Calculated mean nearest-neighbour distance and density of crystals that contain platinum

This table collects calculated mean nearest-neighbour distance and density for 14 crystals that contain platinum, obtained with MEAM as implemented in LAMMPS.

| crystal | mean nearest-neighbour distance (Å) | density (g/cm³) |
|---|---|---|
| Cu6Pt (R-3m) | 2.557 | 10.929 |
| Cu5Pt (P-3m1) | 2.559 | 11.254 |
| Ni5Pt (Cmmm) | 2.517 | 11.638 |
| Fe3Pt (Cu3Au type) | 2.613 | 11.938 |
| AlPt (R-3m) | 2.594 | 12.507 |
| Cu3Pt (Pmmm) | 2.573 | 12.609 |
| Ni2Pt (P-3m1) | 2.550 | 13.773 |
| CuPt (Amm2) | 2.591 | 14.926 |
| FePt (Imm2) | 2.634 | 15.524 |
| CuPt (R-3m) | 2.669 | 15.541 |
| CoPt (Pmma) | 2.660 | 15.604 |
| CuPt3 (Pmmm) | 2.712 | 18.695 |
| NiPt3 (Cu3Au type) | 2.710 | 18.987 |
| Pt5Mo (Cm) | 2.731 | 19.843 |

At 19.843 g/cm³, the density of Pt5Mo is the highest in the table, while Cu6Pt has the lowest, 10.929 g/cm³. In general, a larger mean nearest-neighbour distance goes with a higher density in this table, though not in every case. One case against the tendency: Fe3Pt, with a larger mean nearest-neighbour distance than Ni2Pt (2.613 Å against 2.550 Å), has a density of 11.938 g/cm³, which is lower than the 13.773 g/cm³ of Ni2Pt.